**Gallium-doped crystals and their calculated distance to the site's neighbours and change in volume per atom**

The following table holds calculated values. It gives the distance to the site's neighbours and change in volume per atom for 13 gallium-doped crystals. The calculations used SevenNet-l3i5 in SevenNet 0.13.0.

| crystal | crystal structure | defect | mean distance to neighbours (Å) | change in volume (%) |
|---|---|---|---|---|
| SiC | zinc blende | Ga-doped, cell of 32 atoms | 2.0390 | 1.303 |
| SiGe | P3m1 | Ga-doped, cell of 32 atoms | 2.4624 | 0.775 |
| TiSi | Pnma | Ga-doped, cell of 32 atoms | 2.6147 | 0.744 |
| Al3InO6 | R3 | Ga-doped, cell of 40 atoms | 2.0176 | 0.722 |
| MgZnSe2 | R-3m | Ga-doped, cell of 28 atoms | 2.6632 | 0.278 |
| MgZn2O3 | P3m1 | Ga-doped, cell of 36 atoms | 1.9056 | 0.236 |
| HfTiPb2O6 | P4mm | Ga-doped, cell of 30 atoms | 2.5880 | 0.172 |
| AlCuTe2 | I-42d | Ga-doped, cell of 32 atoms | 2.6733 | 0.073 |
| YZn | CsCl type | Ga-doped, cell of 32 atoms | 3.0964 | 0.035 |
| SiGe3 | R-3m | Ga-doped, +1% biaxial strain in the (0001) plane, cell of 32 atoms | 2.4668 | 0.026 |
| TiSiO4 | F-43m | Ga-doped, cell of 24 atoms | 1.8131 | -0.391 |
| LiH | rock salt | Ga-doped, cell of 54 atoms | 2.0461 | -1.020 |
| Si3Sn | P3m1 | Ga-doped, cell of 36 atoms | 2.4389 | -1.244 |

The change in volume per atom does not follow the distance to the site's neighbours in any clear way here. Compare Ga-doped SiGe with Ga-doped Si3Sn. Their distance to the site's neighbours is close, at 2.4624 Å and 2.4389 Å. Their change in volume per atom is clearly different, at 0.775 % and -1.244 %. The largest distance to the site's neighbours belongs to Ga-doped YZn. The smallest distance to the site's neighbours belongs to Ga-doped TiSiO4.